Density and mean nearest-neighbour distance of crystals that contain germanium

12 crystals that contain germanium were calculated with PBE in VASP 6.6.1. The table gives their density and mean nearest-neighbour distance. The mean atomic mass is derived from the composition alone, not from the calculations. With PBE, volumes are usually a little too large, so the densities here are likely slightly low.

| crystal | structure | density (g/cm³) | mean atomic mass (u) | mean nearest-neighbour distance (Å) |
|---|---|---|---|---|
| Ti3Ge3S2O2 | C2 | 4.825 | 45.76 | 2.16 |
| Si4Ge5C3 | Cm | 4.344 | 42.63 | 2.01 |
| YMn2Ge2C | P4/mmm | 7.062 | 59.34 | 2.25 |
| NiIrSiGe | Pmm2 | 10.765 | 87.91 | 2.45 |
| W3Si4Ge2 | Cm | 10.473 | 89.90 | 2.63 |
| Ir6GePb | P-6m2 | 18.910 | 179.14 | 2.75 |
| Ga3Ge | Cu3Au type | 6.098 | 70.45 | 3.00 |
| Si6GeSn2C7 | P3m1 | 4.500 | 35.16 | 1.97 |
| SiGe5P8 | Pm | 3.256 | 45.64 | 2.33 |
| SiGe5Sn2 | Pm | 4.926 | 78.58 | 2.53 |
| Li9Ge4 | P6_3/mmc | 2.877 | 27.15 | 2.59 |
| CsGeI2Br | Fmmm | 4.389 | 107.85 | 3.15 |

The mean atomic mass and the mean nearest-neighbour distance tend to increase together across the table. Ti3Ge3S2O2 and Li9Ge4 go against this: Ti3Ge3S2O2 has the higher mean atomic mass (45.76 u against 27.15 u), yet its mean nearest-neighbour distance is smaller, 2.16 Å against 2.59 Å. The same holds for NiIrSiGe and Ga3Ge. With 87.91 u, NiIrSiGe has a higher mean atomic mass than Ga3Ge at 70.45 u, but its mean nearest-neighbour distance of 2.45 Å is smaller than the value of 3.00 Å found for Ga3Ge. The mean nearest-neighbour distance ranges from 1.97 Å for Si6GeSn2C7 to 3.15 Å for CsGeI2Br.